### A table of defect formation energy and maximum shift of a host atom for point defects in crystals that contain selenium

Here we look at 13 point defects in crystals that contain selenium. For each one, PET-OMat-S+D3(BJ) calculations in UPET gave the defect formation energy and maximum shift of a host atom shown in the table.

<table>
<tr><th>crystal</th><th>crystal structure</th><th>defect</th><th>defect formation energy (eV)</th><th>max. shift of a host atom (Å)</th></tr>
<tr><td>Sn4SeS7</td><td>Pm</td><td>Sn interstitial, cell of 25 atoms</td><td>0.418</td><td>1.198</td></tr>
<tr><td>Mg3Zn3Se5O</td><td>R3</td><td>Se vacancy (site 2 of 3), cell of 23 atoms</td><td>3.266</td><td>0.697</td></tr>
<tr><td>ZrSn2Se2S4</td><td>P3m1</td><td>Sn interstitial, cell of 37 atoms</td><td>0.381</td><td>0.352</td></tr>
<tr><td>ScSb3Te2Se4</td><td>R3m</td><td>Sb interstitial, cell of 31 atoms</td><td>1.872</td><td>0.350</td></tr>
<tr><td>BiSb3Te4Se2</td><td>–</td><td>Sb vacancy (next to 3 Se and 3 Te), sheet, cell of 19 atoms</td><td>2.135</td><td>0.342</td></tr>
<tr><td>Sb2Se3</td><td>Pnma</td><td>Sb vacancy (6-fold site), cell of 39 atoms</td><td>2.115</td><td>0.267</td></tr>
<tr><td>Ga3InTe2Se2</td><td>P3m1</td><td>In-on-Te antisite (next to 3 Ga), cell of 32 atoms</td><td>2.032</td><td>0.150</td></tr>
<tr><td>GeAsSe</td><td>–</td><td>Ge-on-As antisite, sheet, cell of 24 atoms</td><td>0.708</td><td>0.145</td></tr>
<tr><td>Mo2Se3S</td><td>Imm2</td><td>Mo vacancy (next to 4 S and 2 Se), cell of 23 atoms</td><td>5.943</td><td>0.103</td></tr>
<tr><td>TiSn2Se2S4</td><td>P-3m1</td><td>S vacancy (next to 3 Sn), cell of 35 atoms</td><td>2.126</td><td>0.090</td></tr>
<tr><td>MgCd4Se5</td><td>R3m</td><td>Mg-on-Cd antisite (site 3 of 4), cell of 30 atoms</td><td>−1.335</td><td>0.082</td></tr>
<tr><td>Ga4SeS3</td><td>P3m1</td><td>Se-on-S antisite (site 1 of 3), cell of 32 atoms</td><td>0.346</td><td>0.033</td></tr>
<tr><td>MoSeS</td><td>P-6m2</td><td>Se-on-S antisite, cell of 24 atoms</td><td>0.459</td><td>0.027</td></tr>
</table>

Among these crystals, the Mg-on-Cd antisite in MgCd4Se5 has the lowest defect formation energy (−1.335 eV) and the Mo vacancy in Mo2Se3S the highest (5.943 eV). Knowing the maximum shift of a host atom of a crystal here tells you little about its defect formation energy. These are neutral defects, and their energies refer to exchange of atoms with the pure elements.